**Electron affinity, ionisation energy and surface energy of films that contain silicon**

Computed with r2SCAN (VASP): electron affinity, ionisation energy and surface energy for 13 films that contain silicon.

| crystal | crystal structure | film | electron affinity (eV) | ionisation energy (eV) | surface energy (J/m²) |
|---|---|---|---|---|---|
| BaMgSi(100) | P4/nmm | 9.2 Å | 2.4 | 2.48 | 0.81 |
| BaSrSi4(110) | C222_1 | 13.3 Å | 3.3 | 3.40 | 0.88 |
| HfSiC2(11-20) | R3m | 9.8 Å | 2.8 | 3.80 | 1.54 |
| Cu2SiSeS2(010) | Imm2 | 16.5 Å | 4.1 | 4.65 | 0.37 |
| Si3C(11-20) | P3m1 | 6.7 Å | 4.5 | 4.85 | 0.76 |
| Si2GeSnC2(010) | Cm | 6.9 Å | 4.5 | 4.90 | 1.34 |
| TiSi3C4(11-20) | P3m1 | 6.3 Å | 3.7 | 5.04 | 2.37 |
| SiC2(11-20) | P3m1 | 5.9 Å | 4.6 | 5.19 | 1.60 |
| Si2SnN4(010) | P2_1/m | 7.6 Å | 5.5 | 5.77 | 2.14 |
| CdAg2SiS4(100) | I-42m | 8.3 Å | 5.5 | 5.98 | 0.80 |
| Li2SiO3(110) | Cmc2_1 | 9.3 Å | 1.1 | 5.98 | 1.08 |
| HfSiO4(010) | Cmmm | 16.4 Å | 5.3 | 7.32 | 1.53 |
| TiSiO4(010) | Cmmm | 15.7 Å | 6.5 | 7.81 | 1.29 |

TiSiO4(010) tops the table in electron affinity with 6.5 eV, while Li2SiO3(110) sits at the bottom with 1.1 eV. Where the electron affinity is larger, the ionisation energy is mostly higher as well. An exception: Si3C(11-20) has a larger electron affinity than Li2SiO3(110) (4.5 eV, 1.1 eV), and still its ionisation energy is lower (4.85 eV, 5.98 eV).